Calculated volume per atom, density of states near the Fermi level and density of crystals that contain carbon

For 13 crystals that contain carbon, we calculated the volume per atom, density of states near the Fermi level and density with r2SCAN, using VASP. The results are collected in the table below.

| crystal | structure | volume per atom (Å³) | DOS within 0.2 eV of the Fermi level (states/eV per atom) | density (g/cm³) |
|---|---|---|---|---|
| NbC | Pm-3m | 13.92 | 1.010 | 6.26 |
| TiVCN | P4mm | 9.32 | 0.552 | 5.56 |
| Ba3Zr3In2C2 | P-4m2 | 25.99 | 0.496 | 6.00 |
| NbVC | P4/nmm | 12.20 | 0.406 | 7.07 |
| Zr2CN | P-3m1 | 12.60 | 0.300 | 6.87 |
| ZrC2 | P6/mmm | 9.85 | 0.293 | 6.48 |
| ZrTa3C4 | C2/m | 11.56 | 0.284 | 12.25 |
| Ta2WCN2 | P-6m2 | 10.80 | 0.228 | 15.01 |
| Nb2WCN2 | Pm | 11.36 | 0.172 | 9.98 |
| ZrTiC2 | Pmmn | 11.68 | 0.130 | 5.80 |
| ZrHf3C4 | R-3m | 12.60 | 0.120 | 11.12 |
| SiSn2C5 | R3m | 12.44 | 0.055 | 5.43 |
| Si3Ge2PbC2 | Pm | 17.19 | 0.028 | 5.56 |

The density of states near the Fermi level and the volume per atom do not appear to be related in any systematic way here. The 3 crystals that contain niobium have a mean density of states near the Fermi level of 0.529 states/eV per atom, compared with 0.249 states/eV per atom for the rest.